# Table: work function and density of states near the Fermi level, films that contain titanium

Calculated work function and density of states near the Fermi level for 9 films that contain titanium (r2SCAN+rVV10, VASP). The crystal structures used here come from relaxations done with PBE.

| crystal | crystal structure | film | work function (eV) | DOS within 0.2 eV of the Fermi level (states/eV per atom) |
|---|---|---|---|---|
| TiTa4WC6(010) | C2/m | 9.4 Å | 3.958 | 0.3 |
| TiVW2N2(100) | Imm2 | 8.4 Å | 3.940 | 0.6 |
| ZrTi5N6(010) | C2/m | 13.7 Å | 3.183 | 0.4 |
| TiAl4(100) | C2/m | 10.8 Å | 4.559 | 0.5 |
| TiNbSi4(110) | F222 | 8.4 Å | 4.298 | 0.4 |
| TiW2(100) | Fmmm | 6.3 Å | 3.986 | 1.2 |
| TiTaNbC3(110) | I4mm | 6.7 Å | 3.599 | 0.2 |
| TiAlAs(010) | Fdd2 | 8.9 Å | 3.867 | 0.7 |
| TiVSi4(001) | P2/c | 4.1 Å | 3.904 | 0.6 |

Sorting by density of states near the Fermi level does not put the work function in any recognisable order. Of all entries, TiAl4(100) shows the largest work function (4.559 eV) and ZrTi5N6(010) the smallest (3.183 eV).